Below are 8 nitrogen-doped crystals. For each one, the table shows the substitution energy and maximum gap near the Fermi level that come out of our PBE+D3(BJ) calculations in GPAW.

```
crystal	crystal structure	defect	substitution energy (eV)	max. gap near the Fermi level (eV)
SnSeS	P3m1	N-doped, cell of 24 atoms	3.068	0.3
Ti2CO2	I-4m2	N-doped, cell of 25 atoms	-2.661	1.1
TiSnS4	P-3m1	N-doped, −0.8% biaxial strain in the (0001) plane, cell of 24 atoms	1.678	0.5
HgO	Pnma	N-doped, cell of 32 atoms	3.583	0.7
Ge2CO2	I-4m2	N-doped, −0.5% biaxial strain in the (001) plane, cell of 25 atoms	4.059	0.9
CrO3	Ama2	N-doped, cell of 32 atoms	4.272	1.0
GeSiC2	P-6m2	N-doped, cell of 36 atoms	0.081	1.2
HfSnO4	P-3m1	N-doped, cell of 24 atoms	4.610	1.3
```

Of all these crystals, N-doped SnSeS shows the smallest maximum gap near the Fermi level at 0.3 eV, while N-doped HfSnO4 reaches 1.3 eV, the largest maximum gap near the Fermi level here. In this table, substitution energy and maximum gap near the Fermi level don't track each other in any clear way. Averaging the maximum gap near the Fermi level over the 5 crystals that contain oxygen gives 1.0 eV. Over the remaining crystals it gives 0.7 eV. The defect energies we give are for neutral defects, with atoms exchanged with the pure elements.